Here we collect mean nearest-neighbour distance, ionisation energy and minimum direct gap of 12 sheets that contain antimony, each value calculated with PBEsol using VASP 6.6.1.

<table>
<tr><th>crystal</th><th>mean nearest-neighbour distance (Å)</th><th>ionisation energy (eV)</th><th>minimum direct gap (eV)</th></tr>
<tr><td>ZnBiSbTe4</td><td>2.94</td><td>4.795</td><td>0.807</td></tr>
<tr><td>Bi2Sb2Te3Se3</td><td>2.89</td><td>5.228</td><td>1.071</td></tr>
<tr><td>ScSbI6</td><td>2.88</td><td>6.100</td><td>2.218</td></tr>
<tr><td>SbAsI6</td><td>2.87</td><td>6.000</td><td>2.171</td></tr>
<tr><td>Sb2As2Te5S</td><td>2.80</td><td>4.640</td><td>0.519</td></tr>
<tr><td>AgSbBr4</td><td>2.79</td><td>5.884</td><td>1.305</td></tr>
<tr><td>KSbTeSe</td><td>2.79</td><td>5.106</td><td>0.603</td></tr>
<tr><td>NaSbTeSe</td><td>2.76</td><td>4.752</td><td>0.467</td></tr>
<tr><td>Bi4Sb2S9</td><td>2.71</td><td>5.928</td><td>0.803</td></tr>
<tr><td>LiSbTeSe</td><td>2.69</td><td>4.497</td><td>0.246</td></tr>
<tr><td>Ge2Sb2S5</td><td>2.66</td><td>5.438</td><td>0.616</td></tr>
<tr><td>BiSb3S6</td><td>2.65</td><td>5.854</td><td>1.030</td></tr>
</table>

We see a general tendency for a higher ionisation energy to go with a larger minimum direct gap. Bi4Sb2S9 and Bi2Sb2Te3Se3 do not fit the tendency. With the higher ionisation energy (5.928 eV against 5.228 eV), Bi4Sb2S9 still has the smaller minimum direct gap (0.803 eV against 1.071 eV). ScSbI6 has the largest minimum direct gap in the table, at 2.218 eV, and LiSbTeSe the smallest, at 0.246 eV.